For 10 point defects in crystals that contain selenium, the table gives the maximum shift of a host atom and maximum gap near the Fermi level as PBE+D3(BJ) calculations in VASP 6.6.1 yield them.

```
crystal     crystal structure                                             defect  max. shift of a host atom (Å)  max. gap near the Fermi level (eV)
GaIn3Se4                 P3m1         In vacancy (site 3 of 3), cell of 31 atoms                          1.337                                0.23
W3Se2S4                  P3m1          S vacancy (site 1 of 4), cell of 35 atoms                          0.062                                0.31
Mo2Se3S                 P-6m2         Se vacancy (site 1 of 3), cell of 35 atoms                          0.037                                0.38
SnSeS                    P3m1   Se-on-S antisite (site 4 of 4), cell of 36 atoms                          0.036                                0.41
Sn2Se3S                    Pm                  Se interstitial, cell of 25 atoms                          0.606                                0.44
ZrHfSe3S                 P3m1                       Zr vacancy, cell of 23 atoms                          1.105                                0.47
Ga7InSe8                   Cm         Ga vacancy (site 4 of 7), cell of 31 atoms                          1.303                                0.68
W2Mo2TeSe7                 Pm  Te-on-Se antisite (site 6 of 7), cell of 24 atoms                          0.045                                0.68
Mo4SeS7                    Cm   Se-on-S antisite (site 2 of 7), cell of 24 atoms                          0.038                                0.70
Sn4SeS7                    Cm         Sn vacancy (site 3 of 4), cell of 23 atoms                          1.097                                0.79
```

Knowing the maximum shift of a host atom of a crystal here tells little about its maximum gap near the Fermi level.